Using VASP at the revTPSS level, we computed the elastic constant C44 and lattice parameter a of 12 crystals with the rock-salt structure. The table collects these results.

```
crystal,C44 (GPa),a (Å)
PbTe,13,6.49
YSb,23,6.16
PbSe,16,6.14
CsF,7,6.05
ScBi,20,5.97
PbS,18,5.95
YAs,40,5.80
RbF,10,5.69
InN,115,4.68
ZrN,116,4.58
ScN,166,4.51
HfN,116,4.51
```

Crystals with a larger lattice parameter a mostly have a lower elastic constant C44, although this is a tendency rather than a strict rule. The tendency does not hold for YSb and RbF. The lattice parameter a of YSb is larger, 6.16 Å against 5.69 Å, but its elastic constant C44, 23 GPa, is higher than that of RbF, 10 GPa.

The 4 crystals that contain nitrogen have a mean lattice parameter a of 4.57 Å, the others one of 6.03 Å. Consider PbS 5.95 Å, PbSe 6.14 Å, PbTe 6.49 Å. Only one element changes, down a group, and the lattice parameter a goes up at every step.